### Calculated change in volume per atom and distance to the site's neighbours of point defects in crystals that contain silicon

Calculated values of the change in volume per atom and distance to the site's neighbours for 8 point defects in crystals that contain silicon are summarized below. The calculations used r2SCAN as implemented in VASP.

\begin{tabular}{lrrrr}
\hline
crystal & crystal structure & defect & change in volume (\%) & mean distance to neighbours (Å) \\
\hline
SiGe2C & R3m & 25\% Ga & 1.999 & 2.255 \\
SiGe3 & P3m1 & Sb-doped, cell of 36 atoms & 1.685 & 2.615 \\
Si3Ge5 & P3m1 & 16.7\% Sb & 5.279 & 2.684 \\
Sc5Si3 & P6\_3/mcm & 5\% Ti & -1.326 & 2.778 \\
SiGe2 & P3m1 & N-doped, cell of 24 atoms & -4.389 & 2.097 \\
Si & Ia-3 & 3.12\% As & 0.038 & 2.443 \\
CoNi2Si6 & I4/mmm & As-doped, cell of 36 atoms & 1.333 & 2.362 \\
Si3N4 & Fd-3m & Al-doped, cell of 28 atoms & 1.112 & 1.949 \\
\hline
\end{tabular}

Of all entries, Sc5Si3 with 5% Ti shows the largest distance to the site's neighbours and Al-doped Si3N4 the smallest, at 2.778 Å and 1.949 Å respectively. For these crystals, knowing the change in volume per atom says little about the distance to the site's neighbours.